The table lists 9 crystals that contain nitrogen. For each, it gives the Poisson's ratio and elastic constant C12. All values were calculated with PET-MAD-S 1.6 in UPET 0.3.1.

```json
[
  {"crystal": "TiNbN2", "structure": "R3m", "Poisson's ratio": 0.41, "C12 (GPa)": 175.8},
  {"crystal": "Zr3Ge3N8", "structure": "R-3m", "Poisson's ratio": 0.33, "C12 (GPa)": 161.3},
  {"crystal": "YInN2", "structure": "R-3m", "Poisson's ratio": 0.30, "C12 (GPa)": 121.2},
  {"crystal": "AlGa3In4N8", "structure": "P-4", "Poisson's ratio": 0.29, "C12 (GPa)": 131.9},
  {"crystal": "CrN", "structure": "WC type", "Poisson's ratio": 0.25, "C12 (GPa)": 142.3},
  {"crystal": "Sc3In2N5", "structure": "R-3m", "Poisson's ratio": 0.24, "C12 (GPa)": 105.0},
  {"crystal": "ScInN2", "structure": "P4/nmm", "Poisson's ratio": 0.24, "C12 (GPa)": 69.6},
  {"crystal": "YAl4N5", "structure": "R-3m", "Poisson's ratio": 0.22, "C12 (GPa)": 139.0},
  {"crystal": "Zr2HfCN2", "structure": "P3m1", "Poisson's ratio": 0.21, "C12 (GPa)": 103.4}
]
```

The elastic constant C12 tends to follow the Poisson's ratio. Crystals whose Poisson's ratio is higher mostly have an elastic constant C12 that is higher. Not every pair fits. YInN2 has the higher Poisson's ratio, 0.30 compared with 0.25 for CrN. Its elastic constant C12, 121.2 GPa, is lower than the 142.3 GPa of CrN. Among these crystals, TiNbN2 has the highest Poisson's ratio. Zr2HfCN2 has the lowest one.